Distance to the site's neighbours, change in volume per atom and density of states near the Fermi level across point defects in crystals that contain platinum

For 8 point defects in crystals that contain platinum, we calculated the distance to the site's neighbours, change in volume per atom and density of states near the Fermi level with PBEsol, using the unnamed plane-wave code, and collect the results here.

| crystal | crystal structure | defect | mean distance to neighbours (Å) | change in volume (%) | DOS within 0.4 eV of the Fermi level (states/eV per atom) |
|---|---|---|---|---|---|
| Pt5Rh3 | I4/mmm | 5% Zn | 2.706 | -0.44 | 1.47 |
| Pt3Rh | Cu3Au type | 3.7% Pd | 2.745 | -0.14 | 1.58 |
| CoPtSiGe | Pmc2_1 | Fe-doped, cell of 32 atoms | 2.542 | 0.02 | 0.33 |
| Ti3PtSi4 | Pm | Ta-doped, cell of 32 atoms | 2.642 | 0.32 | 0.61 |
| Pt | fcc | Sn-doped, cell of 27 atoms | 2.779 | 0.90 | 1.32 |
| ThLaPt4Si4 | Cmmm | Ga-doped, cell of 30 atoms | 2.582 | 0.95 | 0.55 |
| BaPtSi3 | I4mm | Ag-doped, cell of 25 atoms | 2.594 | 1.23 | 0.32 |
| CoPtO2 | R-3m | P-doped, cell of 28 atoms | 2.052 | 3.33 | 0.58 |

Of all entries, Pt3Rh with 3.7% Pd has the highest density of states near the Fermi level, at 1.58 states/eV per atom, and Ag-doped BaPtSi3 the lowest, at 0.32 states/eV per atom. Looking across the table, distance to the site's neighbours and density of states near the Fermi level mostly move together, a larger distance to the site's neighbours usually meaning a higher density of states near the Fermi level.

Ag-doped BaPtSi3 runs against this trend: its distance to the site's neighbours is larger than that of P-doped CoPtO2 (2.594 Å against 2.052 Å), yet its density of states near the Fermi level, at 0.32 states/eV per atom, is lower than the 0.58 states/eV per atom of P-doped CoPtO2. For the 4 crystals that contain silicon, the mean density of states near the Fermi level is 0.45 states/eV per atom, compared with 1.24 states/eV per atom for all other entries.